# Table of change in volume per atom and distance to the site's neighbours for cadmium-doped crystals

This table summarises the change in volume per atom and distance to the site's neighbours of 15 cadmium-doped crystals. Each value comes from a PBE calculation run in VASP 6.6.1.

| crystal | crystal structure | defect | change in volume (%) | mean distance to neighbours (Å) |
|---|---|---|---|---|
| In2AsP | Cm | Cd-doped, cell of 24 atoms | −0.480 | 2.6153 |
| InAs | zinc blende | Cd-doped, cell of 32 atoms | −0.220 | 2.6660 |
| Y3ScO6 | R3 | Cd-doped, cell of 30 atoms | 0.204 | 2.3724 |
| AlGa2In2As5 | R3m | Cd-doped, cell of 40 atoms | 0.714 | 2.6425 |
| Ga3Sb2As | P3m1 | Cd-doped, cell of 24 atoms | 1.147 | 2.7300 |
| AlAs | zinc blende | Cd-doped, cell of 32 atoms | 1.267 | 2.6299 |
| GaP | zinc blende | Cd-doped, cell of 32 atoms | 1.279 | 2.5205 |
| AlGa2As2N | Pm | Cd-doped, cell of 24 atoms | 1.331 | 2.5309 |
| Al7As6P | Imm2 | Cd-doped, cell of 28 atoms | 1.499 | 2.6000 |
| AlN | zinc blende | Cd-doped, cell of 54 atoms | 1.750 | 2.1698 |
| Al2Cu | I4/mcm | Cd-doped, cell of 24 atoms | 1.782 | 3.0080 |
| GaIn3N4 | P-43m | Cd-doped, cell of 32 atoms | 2.248 | 2.2682 |
| NaCrO2 | C2/m | Cd-doped, cell of 32 atoms | 2.462 | 2.4123 |
| CrAl3O6 | R3 | Cd-doped, cell of 40 atoms | 3.052 | 2.2340 |
| NaCuSe | Cmme | Cd-doped, +0.8% biaxial strain in the (110) plane, cell of 24 atoms | 3.141 | 2.9871 |

Within this set, knowing the change in volume per atom of a crystal says little about its distance to the site's neighbours. For the 3 entries that contain nitrogen, the mean distance to the site's neighbours comes to 2.3230 Å. For all other entries it is 2.6182 Å. The largest distance to the site's neighbours in the table belongs to Cd-doped Al2Cu, at 3.0080 Å, and the smallest to Cd-doped AlN, at 2.1698 Å.